10 crystals of four elements with their formation energy and mean nearest-neighbour distance, calculated with r2SCAN in VASP.

```
crystal,formation energy (eV/atom),mean nearest-neighbour distance (Å)
V2AlGaO8 (P-1),-2.59,1.80
HfGeN2O (I4mm),-1.35,1.89
ZnBeTeSe (P3m1),-0.58,2.42
Zn3Hg2TeS4 (R3m),-0.56,2.42
GaIn2AsP2 (Cm),-0.39,2.49
ZrTiMo2Si4 (Pm),-0.49,2.51
InCu3AuBi (P-6m2),0.23,2.60
VMo3Si4Ge4 (Imm2),-0.23,2.61
InCu3Ag2Sn2 (Pm),0.10,2.65
Sn2BiSb3Te8 (Pm),-0.06,2.98
```

Mean nearest-neighbour distance and formation energy tend to rise together in this table. An exception is Sn2BiSb3Te8: its mean nearest-neighbour distance is larger than that of InCu3AuBi (2.98 Å against 2.60 Å), yet its formation energy is lower (−0.06 eV/atom against 0.23 eV/atom). Averaged over the 3 crystals that contain indium, formation energy is −0.02 eV/atom. The remaining crystals average −0.84 eV/atom. The highest formation energy belongs to InCu3AuBi at 0.23 eV/atom, the lowest formation energy to V2AlGaO8 at −2.59 eV/atom.